### Calculated bulk modulus, formation energy and shear modulus of crystals of space group P-4m2

The table lists the bulk modulus, formation energy and shear modulus of 8 crystals of space group P-4m2, calculated with SevenNet-l3i5 in SevenNet 0.13.0.

<table>
<tr><th>crystal</th><th>bulk modulus (GPa)</th><th>formation energy (eV/atom)</th><th>shear modulus (GPa)</th></tr>
<tr><td>AlGa3As2P2</td><td>68.40</td><td>−0.44</td><td>35.3</td></tr>
<tr><td>Ge3Pb</td><td>49.95</td><td>0.15</td><td>13.7</td></tr>
<tr><td>Zn2Co2Ru2SiGe</td><td>193.68</td><td>−0.22</td><td>23.9</td></tr>
<tr><td>Hf3Ti5N8</td><td>262.48</td><td>−1.76</td><td>130.7</td></tr>
<tr><td>Nb5Ga2W</td><td>185.54</td><td>−0.18</td><td>64.7</td></tr>
<tr><td>Al4AsP3</td><td>82.85</td><td>−0.61</td><td>39.1</td></tr>
<tr><td>CdSnP2</td><td>52.68</td><td>−0.10</td><td>25.1</td></tr>
<tr><td>AlTlSb2</td><td>37.07</td><td>−0.03</td><td>10.6</td></tr>
</table>

The formation energy is highest for Ge3Pb, at 0.15 eV/atom, and lowest for Hf3Ti5N8, at −1.76 eV/atom. The formation energy mostly falls as the shear modulus rises: a higher shear modulus tends to come with a lower formation energy. Nb5Ga2W goes against this: its shear modulus is higher than that of AlGa3As2P2 (64.7 GPa against 35.3 GPa), yet its formation energy is higher (−0.18 eV/atom against −0.44 eV/atom).